### Calculated density and effective electron mass of crystals that contain germanium

None of the numbers below were measured. The density and effective electron mass of these 11 crystals that contain germanium were calculated with vdW-DF-C09 in SIESTA. The average atomic mass comes from the chemical formula rather than from the calculations.

<table>
<tr><th>crystal</th><th>structure</th><th>density (g/cm³)</th><th>electron mass (mₑ)</th><th>mean atomic mass (u)</th></tr>
<tr><td>TiGe2O6</td><td>C2/c</td><td>4.150</td><td>1.408</td><td>32</td></tr>
<tr><td>TiGe4SnO12</td><td>C2</td><td>4.528</td><td>0.453</td><td>36</td></tr>
<tr><td>Si2Ge3SnN8</td><td>Pm</td><td>4.787</td><td>0.300</td><td>36</td></tr>
<tr><td>GeSnS2</td><td>P1</td><td>4.807</td><td>0.211</td><td>64</td></tr>
<tr><td>SiGe3Sn2N8</td><td>Pm</td><td>5.209</td><td>0.220</td><td>43</td></tr>
<tr><td>ZrGe2SnO8</td><td>C222</td><td>5.250</td><td>0.357</td><td>40</td></tr>
<tr><td>Ge5SnN8</td><td>Pm</td><td>5.362</td><td>0.214</td><td>42</td></tr>
<tr><td>HfGe5N8</td><td>Pm</td><td>5.816</td><td>0.241</td><td>47</td></tr>
<tr><td>Ge2Sb2Te4S</td><td>R3m</td><td>5.920</td><td>0.205</td><td>103</td></tr>
<tr><td>Ge3Sn3N8</td><td>R3</td><td>6.230</td><td>0.201</td><td>49</td></tr>
<tr><td>GeSnN2</td><td>Ima2</td><td>6.414</td><td>0.248</td><td>55</td></tr>
</table>

TiGe2O6 has the largest effective electron mass in the table, at 1.408 mₑ, and Ge3Sn3N8 the smallest, at 0.201 mₑ. Crystals with a higher mean atomic mass tend to have a smaller effective electron mass, though not in every case. Compare GeSnN2 with Ge5SnN8. GeSnN2 has a higher mean atomic mass, 55 u against 42 u, and still its effective electron mass, at 0.248 mₑ, is larger than that of Ge5SnN8, at 0.214 mₑ. On average, the effective electron mass is 0.739 mₑ for the 3 crystals that contain oxygen and 0.230 mₑ for the others.